## The Fermi velocity and density of states near the Fermi level of crystals of three elements from calculation

This table holds calculated Fermi velocity and density of states near the Fermi level for 14 crystals of three elements. The calculations used TPSS and were run in VASP. The geometries come from a prior relaxation carried out with PBEsol. Mean atomic masses are taken from the formulas and are not calculated results.

| crystal | mean Fermi velocity (×10⁵ m/s) | mean atomic mass (u) | DOS within 0.2 eV of the Fermi level (states/eV per atom) |
|---|---|---|---|
| Ga2InCu (P4/mmm) | 12.10 | 79.5 | 0.413 |
| AlAgAu (R3m) | 10.58 | 110.6 | 0.249 |
| MnNiSb (half-Heusler) | 8.35 | 78.5 | 0.236 |
| TaNbMo2 (P2/m) | 6.19 | 116.4 | 0.642 |
| CaLiTl2 (F-43m) | 6.08 | 113.9 | 0.567 |
| Ni2GeP (P-6m2) | 5.48 | 55.2 | 0.511 |
| NbVMo2 (P2/m) | 5.34 | 83.9 | 0.714 |
| B2SbN (R3m) | 4.97 | 39.3 | 0.203 |
| MnIrSb (half-Heusler) | 4.25 | 123.0 | 0.487 |
| Ti2SnO (Cmmm) | 3.84 | 57.6 | 0.385 |
| Fe2CoNi (Cmmm) | 3.02 | 57.3 | 0.857 |
| Nb2CoCu (Pm) | 2.81 | 77.1 | 0.973 |
| Fe2CoNi (P4/mmm) | 2.45 | 57.3 | 1.135 |
| DyPtBi (half-Heusler) | 0.52 | 188.9 | 2.554 |

Where the Fermi velocity is higher, the density of states near the Fermi level is mostly lower. Against this trend, TaNbMo2 has a density of states near the Fermi level of 0.642 states/eV per atom, which is higher than the 0.385 states/eV per atom of Ti2SnO, although its Fermi velocity of 6.19 ×10⁵ m/s is higher than the 3.84 ×10⁵ m/s of Ti2SnO. Ga2InCu and B2SbN likewise do not follow the tendency. With 12.10 ×10⁵ m/s against 4.97 ×10⁵ m/s, Ga2InCu has the higher Fermi velocity, while its density of states near the Fermi level, 0.413 states/eV per atom, is higher than the 0.203 states/eV per atom of B2SbN.